The following table reports calculated values of the change in volume per atom and maximum atomic spin moment for 12 point defects in crystals that contain gold, obtained at the PBEsol level in Quantum ESPRESSO 7.5.

\begin{tabular}{lrrrr}
\hline
crystal & crystal structure & defect & change in volume (\%) & max. spin moment of an atom (μB) \\
\hline
MnAu & CsCl type & Cu-doped, cell of 32 atoms & -0.68 & 3.843 \\
Mn2Co3Au3 & P-4m2 & 8.33\% Ni & 0.02 & 3.611 \\
TiAu4 & I4/m & 25\% V & -0.25 & 1.986 \\
TiAu2 & I4/mmm & V-doped, cell of 27 atoms & -0.31 & 1.830 \\
CuAuO & Cmme & Co-doped, cell of 24 atoms & -0.58 & 1.752 \\
CuAu3 & P4/mmm & Co-doped, cell of 32 atoms & -0.04 & 1.704 \\
LiAuO2 & C2/c & 25\% Co & -4.84 & 1.493 \\
LaAuO2 & R-3m & 14.3\% Ni & -1.47 & 0.817 \\
CsAuTe & Pmma & As-doped, −2.4\% biaxial strain in the (001) plane, cell of 24 atoms & 0.02 & 0.247 \\
V2AlAuO7 & C2 & Mo-doped, cell of 33 atoms & 1.12 & 0.153 \\
RbAuO & I4/mmm & 25\% F & 3.31 & 0.143 \\
V3Au & Pm-3n & Ni-doped, cell of 32 atoms & -1.39 & 0.099 \\
\hline
\end{tabular}

Knowing the maximum atomic spin moment of a crystal in this set says little about its change in volume per atom, since the two vary without any evident pattern.